## Maximum zone-centre phonon frequency without LO shift, density, minimum optical phonon frequency and mean nearest-neighbour distance of crystals of space group P-6m2

The table lists maximum zone-centre phonon frequency without LO shift, density, minimum optical phonon frequency and mean nearest-neighbour distance for 9 crystals of space group P-6m2, calculated with PET-OMat-S in UPET.

```
crystal	max. phonon at Γ, no LO shift (cm⁻¹)	density (g/cm³)	min. optical phonon at Γ (cm⁻¹)	mean nearest-neighbour distance (Å)
Ni2AsP	301	6.90	122	2.37
CoCu2Sn	277	7.76	104	2.45
DyFeCo4	294	9.07	77	2.49
NiIr11	244	21.02	24	2.70
InCuPd	205	9.63	-44	2.63
CsLaTi2Se6	344	5.51	-86	2.75
Pd3Si2	398	7.89	-101	2.50
LiVNCl	599	3.68	-167	2.23
TaMnN2	528	10.82	-194	2.17
```

Among these crystals, Ni2AsP has the highest minimum optical phonon frequency, 122 cm⁻¹, and TaMnN2 has the lowest, -194 cm⁻¹. On the whole, maximum zone-centre phonon frequency without LO shift and minimum optical phonon frequency move in opposite directions here: where the maximum zone-centre phonon frequency without LO shift is higher, the minimum optical phonon frequency is mostly lower. The comparison of Ni2AsP with InCuPd runs against the tendency: the maximum zone-centre phonon frequency without LO shift of Ni2AsP is higher (301 cm⁻¹ against 205 cm⁻¹), whereas its minimum optical phonon frequency is higher (122 cm⁻¹ against -44 cm⁻¹).

Imaginary phonon frequencies are written as negative numbers in the following table, and any structure with such a frequency is not stable in the form considered.